## Band gaps of crystals with the cubic perovskite structure

We calculated the band gaps of 10 crystals with the cubic perovskite structure with G0W0@PBE, using ABINIT 10.8.3. The results are shown in the table below. Before these calculations, the crystal structures had been relaxed with r2SCAN. The mean atomic mass is given for reference. It follows from the formula and is not something the calculations produce.

| crystal | mean atomic mass (u) | band gap (eV) |
|---|---|---|
| RbSnI3 | 117.0 | 0.84 |
| SrSnO3 | 50.9 | 2.92 |
| TlPbI3 | 158.5 | 1.95 |
| BaSnO3 | 60.8 | 2.04 |
| RbPbCl3 | 79.8 | 3.38 |
| TlGeI3 | 131.5 | 0.73 |
| RbPbBr3 | 106.5 | 2.65 |
| PbTiO3 | 60.6 | 2.84 |
| CsGeI3 | 117.2 | 0.96 |
| NaPbI3 | 122.2 | 2.09 |

Of all the crystals in the table, RbPbCl3 has the largest band gap, at 3.38 eV, and TlGeI3 has the smallest band gap, at 0.73 eV. Comparing any two crystals in the table, the one with the larger band gap will usually have the lower mean atomic mass. This is a general pattern rather than a rule without exceptions. One exception is given by TlPbI3 and RbSnI3, with values of band gap of 1.95 eV and 0.84 eV and values of mean atomic mass of 158.5 u and 117.0 u. Here the crystal with the larger band gap, TlPbI3, has the higher mean atomic mass. On average, the band gap is 1.31 eV for the 5 crystals that contain iodine and 2.77 eV for all the others.